Computed mean nearest-neighbour distance and density: crystals of space group Cmmm

The table lists the mean nearest-neighbour distance and density of 17 crystals of space group Cmmm, as calculated with SevenNet-l3i5 in SevenNet. No calculation is needed for the mean atomic mass, which is given by the formula.

| crystal | mean nearest-neighbour distance (Å) | density (g/cm³) | mean atomic mass (u) |
|---|---|---|---|
| ZrTa | 2.9499 | 11.1 | 136.1 |
| TiAl2 | 2.7376 | 3.5 | 33.9 |
| VW | 2.6492 | 13.1 | 117.4 |
| YNiRh4 | 2.6271 | 9.3 | 93.2 |
| CuBiCl4 | 2.6045 | 4.2 | 69.1 |
| CsRbFe4As4 | 2.5875 | 5.8 | 74.1 |
| CeAu4Si2 | 2.5729 | 12.3 | 140.6 |
| Al2CoCuRu2 | 2.5216 | 8.1 | 63.1 |
| Al2Co | 2.4862 | 4.9 | 37.6 |
| MnAl4Co2Ni | 2.4752 | 5.8 | 42.4 |
| NiPd3Si8 | 2.4036 | 5.4 | 50.2 |
| Ta3WC4 | 2.2197 | 14.5 | 96.8 |
| CaZnF4 | 2.0982 | 3.5 | 30.2 |
| GeSn3O8 | 1.9963 | 6.5 | 46.4 |
| HfTi2VO8 | 1.9809 | 5.7 | 37.8 |
| TiV3O8 | 1.9273 | 4.4 | 27.4 |
| VCrO4 | 1.9093 | 4.5 | 27.8 |

In general, the mean atomic mass is higher where the density is higher. This does not hold for every pair. HfTi2VO8 has a higher density than CuBiCl4 (5.7 g/cm³ against 4.2 g/cm³), but a lower mean atomic mass (37.8 u against 69.1 u).

The lower density of CuBiCl4 compared with HfTi2VO8 comes from the room its atoms take up: 27.6 Å³ per atom, against 11.1 Å³. Its atoms are heavier, but density is the mean atomic mass over the volume per atom, and here the difference in volume dominates. The mean density is 4.5 g/cm³ for the 3 crystals that contain titanium and 7.8 g/cm³ for all others.